For 10 crystals of space group Pnma we calculated the volume per atom and density with PBEsol, using VASP 6.6.1, and the results are collected in the table below. The mean atomic mass is not a result of the calculations but follows directly from the formula.

```
crystal,mean atomic mass (u),volume per atom (Å³),density (g/cm³)
VAs,63,14.746,7.086
MgAgN,49,12.911,6.267
ScGaO3,33,10.021,5.391
Bi2Se2S,122,26.714,7.558
ZrNiGe,74,15.245,8.080
ZrNi,75,16.163,7.701
GaCd,91,20.384,7.419
Ca2Si,36,26.639,2.249
LiFePO4,23,10.199,3.669
ZrIrSi,104,15.802,10.912
```

As a rule, though not in every case, the crystals with a higher density are also those with a higher mean atomic mass. ZrNiGe and Bi2Se2S go against this tendency: with a density of 8.080 g/cm³, ZrNiGe exceeds Bi2Se2S (7.558 g/cm³) in this respect, yet its mean atomic mass, 74 u, is lower than that of Bi2Se2S, 122 u. Bi2Se2S has heavier atoms than ZrNiGe, yet it is less dense. The reason is the volume per atom, 26.714 Å³ for Bi2Se2S against 15.245 Å³ for ZrNiGe, because density is the mean atomic mass divided by that volume.